The following table contains calculated values: the elastic constant C12, transverse speed of sound and volume per atom of 9 crystals that contain aluminium, obtained with SevenNet-l3i5 in SevenNet. The column with the mean atomic mass requires no calculation, since it is determined by the formula alone.

\begin{tabular}{lrrrr}
\hline
crystal & C12 (GPa) & transverse speed of sound (km/s) & mean atomic mass (u) & volume per atom (Å³) \\
\hline
Al2SbAs (R3m) & 38 & 2.45 & 62.7 & 27.08 \\
SrAlP (P4/nmm) & 41 & 2.60 & 48.5 & 26.64 \\
ScAlSb2 (P4/mmm) & 57 & 1.78 & 78.9 & 25.27 \\
CsAlSiO4 (P6\_3) & 33 & 3.49 & 36.0 & 16.60 \\
Y2ScAl2N5 (R3m) & 95 & 3.25 & 34.7 & 14.44 \\
Al5Ni2Cu2Pt (P3m1) & 108 & 2.36 & 57.4 & 14.42 \\
Nb5Al2C3 (R-3m) & 129 & 3.48 & 55.5 & 14.14 \\
AlIn3O6 (R3) & 144 & 3.32 & 46.7 & 11.95 \\
CrAlFe2 (Heusler) & 173 & 2.92 & 47.7 & 11.39 \\
\hline
\end{tabular}

- The highest elastic constant C12 is found for CrAlFe2 and the lowest for CsAlSiO4.
- On the whole, the crystals with the higher elastic constant C12 are those with the smaller volume per atom.
- Not every pair follows this pattern. For SrAlP the elastic constant C12 is 41 GPa and for CsAlSiO4 it is 33 GPa, so SrAlP has the higher elastic constant C12, yet the volume per atom of SrAlP, 26.64 Å³, is larger than the 16.60 Å³ of CsAlSiO4.